# Maximum shift of a host atom and outward shift of the neighbours of cadmium vacancies in crystals that contain sulfur

Calculated maximum shift of a host atom and outward shift of the neighbours are tabulated for 11 cadmium vacancies in crystals that contain sulfur. Calculations were done with PBE in GPAW.

| crystal | crystal structure | defect | max. shift of a host atom (Å) | mean outward shift of neighbours (Å) |
|---|---|---|---|---|
| Cd5HgTe3S3 | Pm | Cd vacancy (site 2 of 5), cell of 23 atoms | 1.23 | -0.32 |
| Cd4TeSe2S | Pm | Cd vacancy (site 3 of 4), cell of 31 atoms | 0.41 | -0.15 |
| Cd3TeSeS | P3m1 | Cd vacancy (next to 1 S and 3 Te), cell of 23 atoms | 0.32 | -0.27 |
| Cd8Te6SeS | Pmm2 | Cd vacancy (next to 2 Se and 2 Te), cell of 31 atoms | 0.29 | -0.20 |
| MgCd5Se3S3 | P3m1 | Cd vacancy (site 5 of 5), cell of 35 atoms | 0.25 | -0.02 |
| Cd4Hg2Se5S | P3m1 | Cd vacancy (site 4 of 4), cell of 35 atoms | 0.25 | -0.17 |
| CdZnS2 | P3m1 | Cd vacancy, cell of 35 atoms | 0.21 | -0.15 |
| Zn3CdSe2S2 | P3m1 | Cd vacancy, cell of 31 atoms | 0.17 | -0.16 |
| Cd2HgSeS2 | P3m1 | Cd vacancy (next to 1 S and 3 Se), cell of 23 atoms | 0.17 | -0.16 |
| CdS | wurtzite | Cd vacancy, cell of 35 atoms | 0.07 | -0.03 |
| Lu2CdS4 | spinel | Cd vacancy, cell of 27 atoms | 0.05 | 0.05 |

A larger outward shift of the neighbours mostly goes with a smaller maximum shift of a host atom here. The trend is not followed by the Cd vacancy in Cd4TeSe2S and the Cd vacancy in Cd4Hg2Se5S. The outward shift of the neighbours of the Cd vacancy in Cd4TeSe2S is larger (-0.15 Å, against -0.17 Å for the Cd vacancy in Cd4Hg2Se5S), while the maximum shift of a host atom of the Cd vacancy in Cd4TeSe2S, at 0.41 Å, is larger than the 0.25 Å of the Cd vacancy in Cd4Hg2Se5S. The tendency is also broken by the Cd vacancy in MgCd5Se3S3 and the Cd vacancy in Zn3CdSe2S2. The outward shift of the neighbours of the Cd vacancy in MgCd5Se3S3 is larger than that of the Cd vacancy in Zn3CdSe2S2 (-0.02 Å compared with -0.16 Å), yet the Cd vacancy in MgCd5Se3S3 shows a larger maximum shift of a host atom (0.25 Å compared with 0.17 Å). The Cd vacancy in Cd5HgTe3S3 has the largest maximum shift of a host atom in the table, at 1.23 Å. The Cd vacancy in Lu2CdS4 has the smallest, at 0.05 Å. The 4 crystals that contain tellurium have a mean maximum shift of a host atom of 0.56 Å, the others a mean of 0.17 Å.